## Minimum direct gaps of crystals that contain hafnium

Listed here are 6 crystals that contain hafnium together with their minimum direct gaps, which were obtained from HSE06@PBE calculations in GPAW 26.7.0. Before these calculations, the structures had been relaxed with PBE. The mean atomic mass is not a calculated result but follows directly from the chemical formula.

```
crystal	mean atomic mass (u)	minimum direct gap (eV)
HfSeS (R3m)	97	1.15
HfPbO3 (P4mm)	87	3.69
BaHfS3 (P6_3/mmc)	82	1.08
HfSO (P2_13)	76	4.86
CsLaHf2O6 (P4/mmm)	72	5.20
HfSi2N4 (Pm)	42	3.79
```

Across the table, the minimum direct gap ranges from 1.08 eV for BaHfS3 to 5.20 eV for CsLaHf2O6. There is a general tendency for the mean atomic mass to be lower where the minimum direct gap is larger. This does not hold for HfSeS compared with BaHfS3. With a larger minimum direct gap, 1.15 eV versus 1.08 eV, HfSeS nonetheless has a higher mean atomic mass, 97 u versus 82 u. A mean minimum direct gap of 4.58 eV is found for the 3 entries that contain oxygen, while the remaining entries give 2.01 eV.